Calculated values of the ionisation energy, minimum direct gap and electron affinity are reported here for 10 sheets that contain tin. All calculations used optB86b-vdW as implemented in VASP. The structures used here are those obtained from an earlier relaxation with PBE+D3(BJ).

| crystal | form | ionisation energy (eV) | minimum direct gap (eV) | electron affinity (eV) |
|---|---|---|---|---|
| SnO | 3 layers | 4.467 | 1.894 | 3.9 |
| SnPbO2 | 4 layers | 4.921 | 1.728 | 4.1 |
| BaSnF4 | 2 layers | 5.740 | 3.420 | 2.3 |
| GeSnSe4 | single layer | 5.858 | 0.356 | 5.7 |
| GeSn3Se8 | single layer | 5.995 | 0.504 | 5.6 |
| PtSnSe2S2 | single layer | 6.079 | 1.492 | 4.9 |
| PtSnS4 | 3 layers | 6.113 | 1.299 | 5.1 |
| SnSeS | 3 layers | 6.213 | 0.803 | 5.5 |
| ZrSnS4 | single layer | 6.648 | 0.870 | 6.4 |
| SnS2 | 2 layers | 6.849 | 1.675 | 5.4 |

The largest electron affinity in the table belongs to ZrSnS4 (6.4 eV). The smallest belongs to BaSnF4 (2.3 eV). A larger electron affinity is, for the most part, accompanied by a smaller minimum direct gap. The tendency does not hold for ZrSnS4 and GeSn3Se8. Although ZrSnS4 has a larger electron affinity (6.4 eV, against 5.6 eV for GeSn3Se8), its minimum direct gap of 0.870 eV is larger than the 0.504 eV of GeSn3Se8. The 5 crystals that contain sulfur have a mean electron affinity of 5.5 eV, compared with 4.3 eV for the rest.